**Point defects in crystals that contain sulfur: outward shift of the neighbours, maximum shift of a host atom, density of states near the Fermi level and defect formation energy**

The table lists the outward shift of the neighbours, maximum shift of a host atom, density of states near the Fermi level and defect formation energy of 9 point defects in crystals that contain sulfur. We calculate all values with rVV10 in the unnamed code.

\begin{tabular}{lrrrrrr}
\hline
crystal & crystal structure & defect & mean outward shift of neighbours (Å) & max. shift of a host atom (Å) & DOS within 0.4 eV of the Fermi level (states/eV per atom) & defect formation energy (eV) \\
\hline
TaS2 & R3m & S vacancy (site 3 of 4), cell of 23 atoms & -0.05 & 0.08 & 0.6 & 3.27 \\
TaWMoS6 & P3m1 & S vacancy (site 1 of 6), cell of 35 atoms & 0.15 & 0.35 & 0.2 & 2.88 \\
NbMoS4 & P-6m2 & S-on-Nb antisite, +3\% biaxial strain in the (0001) plane, cell of 24 atoms & 0.06 & 0.14 & 0.2 & 4.50 \\
Hf2Te3S & C2/m & S vacancy, cell of 35 atoms & 0.45 & 0.52 & 0.3 & 3.79 \\
ZrPtTeS3 & P3m1 & Zr vacancy, cell of 23 atoms & 0.08 & 0.58 & 0.5 & 7.56 \\
ReMo3TeS7 & P3m1 & Re-on-Mo antisite (site 1 of 3), cell of 36 atoms & -0.02 & 0.02 & 0.4 & 1.81 \\
TaWSeS3 & P3m1 & S-on-Ta antisite (next to 6 S), cell of 36 atoms & 0.14 & 0.33 & 0.3 & 5.05 \\
TaPt3Se4S4 & P3m1 & Pt vacancy (site 1 of 3), cell of 35 atoms & 0.09 & 0.27 & 0.5 & 3.30 \\
Nb2Sn2SeS7 & P3m1 & S-on-Sn antisite (site 2 of 2), cell of 36 atoms & -0.10 & 0.11 & 0.4 & 2.33 \\
\hline
\end{tabular}

- The outward shift of the neighbours ranges from −0.10 Å for the S-on-Sn antisite in Nb2Sn2SeS7 up to 0.45 Å for the S vacancy in Hf2Te3S.
- The maximum shift of a host atom and the outward shift of the neighbours mostly rise together: a larger maximum shift of a host atom usually comes with a larger outward shift of the neighbours.
- Compared with the S vacancy in TaWMoS6, the Zr vacancy in ZrPtTeS3 goes against the trend. It has a larger maximum shift of a host atom, 0.58 Å instead of 0.35 Å, and still its outward shift of the neighbours of 0.08 Å is smaller than the 0.15 Å of the S vacancy in TaWMoS6.